The following 13 films with (100) faces that contain zinc were calculated with PBE in VASP, and the table reports their mean nearest-neighbour distance and density of states near the Fermi level.

```
crystal           crystal structure                     film  mean nearest-neighbour distance (Å)  DOS within 0.2 eV of the Fermi level (states/eV per atom)
Zr10Zn3Cd2(100)                   –   8 Å, Cd at the surface                                 2.95                                                       1.13
Zr2Zn(100)                        –   8 Å, Zn at the surface                                 2.92                                                       1.19
Zr10Zn3Au2(100)                   –   8 Å, Au at the surface                                 2.89                                                       1.18
Zr10Zn3Cu2(100)                   –   8 Å, Cu at the surface                                 2.87                                                       1.20
Mg4ZnPd(100)                   C2/m                    5.0 Å                                 2.79                                                       0.50
MgZn(100)                         –   8 Å, Mg at the surface                                 2.76                                                       0.41
Zn2Al5(100)                    C2/m                    9.4 Å                                 2.74                                                       0.43
Mg3Zn5Al2(100)                    –   8 Å, Al at the surface                                 2.68                                                       0.36
Mg5Zn2W7(100)                     –  12 Å, Zn at the surface                                 2.66                                                       0.70
CaZn2Si2(100)                  Imm2                    8.2 Å                                 2.61                                                       0.36
ZnAuGe2(100)                 Pmn2_1                    8.0 Å                                 2.58                                                       0.34
ZnAl4Cu(100)                   I422                   12.4 Å                                 2.54                                                       0.40
Mg3Zn2Cu3O8(100)                  –   8 Å, Cu at the surface                                 2.08                                                       0.37
```

In general, the mean nearest-neighbour distance rises with the density of states near the Fermi level, though not in every case. Zr10Zn3Cu2(100) and Zr10Zn3Cd2(100) run counter to this tendency. Zr10Zn3Cu2(100) has the higher density of states near the Fermi level of the two, 1.20 states/eV per atom against 1.13 states/eV per atom, but a smaller mean nearest-neighbour distance, 2.87 Å against 2.95 Å. Among the crystals listed, Zr10Zn3Cd2(100) has the largest mean nearest-neighbour distance, at 2.95 Å, while Mg3Zn2Cu3O8(100) has the smallest, at 2.08 Å.